Below are 8 films that contain zirconium with their minimum direct gap, mean nearest-neighbour distance and electron affinity. The values come from PBE calculations run in GPAW.

| crystal | crystal structure | film | minimum direct gap (eV) | mean nearest-neighbour distance (Å) | electron affinity (eV) |
|---|---|---|---|---|---|
| ZrHfSO3(010) | – | 10 Å, S at the surface | 2.4 | 2.18 | 4.609 |
| ZrHfSe4(010) | P2_1/m | 4.0 Å | 1.6 | 2.54 | 4.416 |
| ZrSiC2(11-20) | R3m | 6.6 Å | 0.8 | 1.93 | 2.871 |
| ZrGeO4(100) | I-4m2 | 5.8 Å | 2.6 | 1.88 | 3.881 |
| ZrTiPb2O6(010) | Amm2 | 8.0 Å | 2.7 | 2.02 | 2.558 |
| ZrTiO4(100) | P2_1 | 9.9 Å | 2.6 | 1.95 | 4.663 |
| ZrHfO4(010) | Cmmm | 13.8 Å | 3.6 | 2.03 | 3.866 |
| ZrO2(100) | P4_2/nmc | 5.4 Å | 2.7 | 2.06 | 2.280 |

The electron affinity and the mean nearest-neighbour distance show no clear relation in this table. The mean nearest-neighbour distance is largest for ZrHfSe4(010), at 2.54 Å, and smallest for ZrGeO4(100), at 1.88 Å.